This table covers 15 crystals of four elements. Their mean nearest-neighbour distance, formation energy and shear modulus were calculated in SevenNet at the SevenNet-l3i5 level.

| crystal | mean nearest-neighbour distance (Å) | formation energy (eV/atom) | shear modulus (GPa) |
|---|---|---|---|
| ZrMo3CN3 (P3m1) | 2.19 | -0.548 | 106 |
| TaAlPb2O6 (Pmm2) | 2.11 | -2.198 | 95 |
| NbW3Si6Ge2 (C2/m) | 2.64 | -0.289 | 91 |
| TaWSi3Ge (P4mm) | 2.66 | -0.284 | 86 |
| Hf2TiN2O (I4/mmm) | 2.20 | -1.946 | 84 |
| Fe3Rh3SiGe2 (P-6) | 2.46 | -0.352 | 41 |
| MnCoNiPb (F-43m) | 2.65 | 0.144 | 32 |
| EuPd2AsP (P4mm) | 2.57 | -0.860 | 32 |
| ZrTi2NbO8 (C222) | 2.01 | -2.940 | 31 |
| TiNbAl5Co (P4/mmm) | 2.71 | -0.342 | 31 |
| Al3In5P4N4 (Cm) | 2.13 | -0.216 | 30 |
| Zn4Cu2AuRh (Pmmm) | 2.62 | -0.215 | 28 |
| Ga5InSb3P3 (Cm) | 2.49 | -0.228 | 28 |
| La2YScO6 (Pm) | 2.16 | -3.431 | 23 |
| AlInCu2S4 (P-3m1) | 2.24 | -0.522 | 16 |

In this set, the shear modulus is highest for ZrMo3CN3 (106 GPa) and lowest for AlInCu2S4 (16 GPa). Comparing formation energy with shear modulus across the table reveals no clear pattern. Mean shear modulus: 25 GPa for the 3 crystals that contain indium, 57 GPa for the others.